## Calculated mean nearest-neighbour distance, formation energy and density of crystals that contain boron

Calculated values of mean nearest-neighbour distance, formation energy and density for 17 crystals that contain boron are collected in the table. The calculations used PBE+D3(BJ) in VASP.

| crystal | structure | mean nearest-neighbour distance (Å) | formation energy (eV/atom) | density (g/cm³) |
|---|---|---|---|---|
| In3B5Sb8 | P3m1 | 2.389 | 0.435 | 6.720 |
| InBSbAs | R3m | 2.295 | 0.139 | 6.397 |
| Al3B5Sb8 | P3m1 | 2.259 | 0.429 | 5.612 |
| ScBP2 | P3m1 | 2.245 | −0.449 | 3.490 |
| BSb2AsP2 | Cm | 2.237 | 0.198 | 4.968 |
| AlGa2B3P6 | P3m1 | 2.192 | 0.096 | 3.285 |
| Al3GaB4As4N4 | P-6m2 | 1.880 | −0.089 | 3.768 |
| InB3As2N6 | P3m1 | 1.782 | 0.200 | 4.325 |
| AlB5P3N3 | Amm2 | 1.616 | −0.173 | 2.535 |
| AlB2N3 | P-6m2 | 1.592 | −0.527 | 2.343 |
| Al3GaB4N8 | Pmm2 | 1.577 | −0.642 | 2.958 |
| B3PN2 | Amm2 | 1.564 | −0.275 | 2.291 |
| AlBN2 | R3 | 1.553 | −0.932 | 2.534 |
| ScB5N6 | P3m1 | 1.552 | −0.775 | 2.410 |
| ScB7N8 | P-6m2 | 1.552 | −0.317 | 2.443 |
| InB5PN5 | Cm | 1.549 | −0.829 | 2.986 |
| ScB7N8 | Cm | 1.478 | −1.117 | 2.567 |

As a rule, a larger mean nearest-neighbour distance goes with a higher formation energy in this table. Compare ScBP2 with InB3As2N6: ScBP2 has the larger mean nearest-neighbour distance, 2.245 Å against 1.782 Å, and still its formation energy (−0.449 eV/atom) is lower than that of InB3As2N6 (0.200 eV/atom). Of the crystals in the table, In3B5Sb8 has the largest mean nearest-neighbour distance, 2.389 Å, and ScB7N8 (Cm) the smallest mean nearest-neighbour distance, 1.478 Å.

Calculations of this kind do not show whether all of these crystals can be made, and some of them exist only on paper.